Calculated volume per atom and density of crystals that contain potassium

PBEsol calculations in VASP gave the volume per atom and density listed here for 11 crystals that contain potassium. Mean atomic mass comes from the formula, not from the calculations.

```
crystal	structure	volume per atom (Å³)	density (g/cm³)	mean atomic mass (u)
K16H	Pm	67.32	0.9	37
K3Na	Fm-3m	60.27	1.0	35
K3Ag	Cu3Au type	45.05	2.1	56
KCl	zinc blende	42.21	1.5	37
KCl	P6_3/mmc	37.80	1.6	37
K2Pd	P4/mmm	35.76	2.9	62
KLaSe2	I4_1/amd	30.35	4.6	84
K3NaS2	P-6m2	26.04	2.2	34
Rb2KGaF6	Fm-3m	16.99	3.8	39
KZnF3	cubic perovskite	13.35	4.0	32
K2TaNbO6	P4/mmm	12.67	5.9	45
```

The volume per atom ranges from 12.67 Å³ for K2TaNbO6 to 67.32 Å³ for K16H. Broadly, density and volume per atom run opposite, so a higher density usually means a smaller volume per atom. KLaSe2 goes against this: its density is higher than that of Rb2KGaF6 (4.6 g/cm³ against 3.8 g/cm³), yet its volume per atom is larger (30.35 Å³ against 16.99 Å³). KLaSe2 takes up more room per atom than Rb2KGaF6, yet is denser. The reason is its mean atomic mass, 84 u against 39 u.